Below are 7 sheets that contain aluminium with their mean nearest-neighbour distance and band gap. All values are calculated: PBE+D4, run in CP2K.

| crystal | mean nearest-neighbour distance (Å) | band gap (eV) |
|---|---|---|
| AlBP2 | 1.964 | 1.8 |
| Al2Te3 | 2.746 | 0.0 |
| AlGaCl6 | 2.343 | 3.9 |
| AlB2N3 | 1.518 | 4.0 |
| Al4TeSe2S | 2.435 | 1.5 |
| Al2BN3 | 1.579 | 3.4 |
| Al2SeS | 2.384 | 2.0 |

- A larger band gap tends to go with a smaller mean nearest-neighbour distance, though not in every case.
- Compare AlGaCl6 and AlBP2. The band gap of AlGaCl6 is larger (3.9 eV against 1.8 eV), but its mean nearest-neighbour distance, 2.343 Å, is larger than that of AlBP2, 1.964 Å.
- The mean nearest-neighbour distance ranges from 1.518 Å for AlB2N3 to 2.746 Å for Al2Te3.